### Volume per atom and formation energy across crystals of space group R3m

Below you'll find 11 crystals of space group R3m with their volume per atom and formation energy. These are calculated values. The method was PET-MAD-S 1.6, run in UPET 0.3.1. The mean atomic mass column comes straight from the formula, not from any calculation.

| crystal | volume per atom (Å³) | mean atomic mass (u) | formation energy (eV/atom) |
|---|---|---|---|
| Ag2HN | 13.22 | 58 | 0.64 |
| VAlGe2 | 18.78 | 56 | 0.45 |
| Ga4BSb3As2 | 24.19 | 80 | -0.14 |
| GaIn3SbP3 | 26.37 | 79 | -0.30 |
| WMoN | 11.95 | 98 | -0.32 |
| GaIn3As4 | 27.05 | 89 | -0.37 |
| BeCd4Te5 | 32.62 | 110 | -0.51 |
| Zn5Te2Se2S | 24.34 | 77 | -0.75 |
| MgSnSeS | 22.65 | 64 | -0.95 |
| HfTiCN | 10.99 | 63 | -1.57 |
| HfTi4CN4 | 10.13 | 44 | -1.81 |

Crystals with a higher mean atomic mass mostly have a larger volume per atom as well. It is a tendency, not a strict rule. Against this, WMoN has a higher mean atomic mass than Zn5Te2Se2S (98 u against 77 u). Its volume per atom, 11.95 Å³, is smaller than that of Zn5Te2Se2S, 24.34 Å³. Another exception is HfTiCN compared with VAlGe2. HfTiCN has the higher mean atomic mass, at 63 u against 56 u. Its volume per atom is nonetheless smaller, at 10.99 Å³ against 18.78 Å³ for VAlGe2.